Density of states near the Fermi level and work function for a set of films that contain vanadium

Listed here are 12 films that contain vanadium together with their density of states near the Fermi level and work function, each obtained from an HSE06 calculation in the unnamed plane-wave code. Before these calculations, the structures were relaxed with r2SCAN.

```
crystal	crystal structure	film	DOS within 0.2 eV of the Fermi level (states/eV per atom)	work function (eV)
VIr3(311)	Cu3Au type	6.9 Å	0.66	4.7
VO2(100)	Pnma	18.5 Å	0.06	6.9
V8Pt(101)	I4/mmm	11.4 Å	0.68	3.8
VSi2(11-20)	P6_222	9.8 Å	0.36	4.4
VRu(110)	CsCl type	12.6 Å	0.93	4.6
V8N(100)	P4_2/mnm	17.2 Å	0.69	4.8
V3Al2WC2(11-20)	P3m1	5.8 Å	0.42	3.9
VB2(10-11)	P6/mmm	11.7 Å	0.23	4.5
VMo4Si2Ge(101)	I4/mcm	10.8 Å	0.55	4.3
V2In(110)	I4/mmm	6.7 Å	0.49	4.5
V2Ru3Ge2(11-20)	R3m	4.1 Å	0.25	4.5
Ta6V7(10-11)	R-3m	4.3 Å	0.93	4.1
```

Among these crystals, VO2(100) has the largest work function, at 6.9 eV, and V8Pt(101) the smallest, at 3.8 eV. The density of states near the Fermi level does not follow the work function in any clear way here.